Maximum gap near the Fermi level and maximum atomic spin moment of point defects in crystals that contain chlorine

All of the numbers in the following table come from calculations with r2SCAN+D3(BJ), run in GPAW 26.7.0. They give the maximum gap near the Fermi level and maximum atomic spin moment of 10 point defects in crystals that contain chlorine.

```
crystal,crystal structure,defect,max. gap near the Fermi level (eV),max. spin moment of an atom (μB)
CuBiSCl2,Cmcm,16.7% Zr,0.39,0.6
AlClO,Pmmn,"P-doped, cell of 24 atoms",3.24,0.3
Mg3ICl5,P31m,"Cl interstitial, cell of 28 atoms",4.13,0.3
MgZnCl4,P-4m2,12.5% Se,2.67,0.4
BiSCl,Pnma,"Bi vacancy, cell of 23 atoms",0.74,0.1
BeCl2,Ibam,12.5% Se,4.30,0.4
ZnCd2Cl6,P-3m1,12.5% Ga,2.40,0.4
Cd2I3Cl,R-3m,"Cd vacancy (next to 2 Cl and 4 I), cell of 23 atoms",1.92,0.3
CsCl,Cmmm,"25% S, −3% biaxial strain in the (110) plane",3.25,0.5
TaI2Cl2,Immm,"Cu interstitial, cell of 31 atoms",0.94,0.3
```

If we sort the table by maximum gap near the Fermi level, BeCl2 with 12.5% Se comes out on top with 4.30 eV, and CuBiSCl2 with 16.7% Zr sits at the bottom with 0.39 eV. Sorting the table by maximum atomic spin moment leaves the values of maximum gap near the Fermi level in no recognisable order, so the two appear unrelated in this set.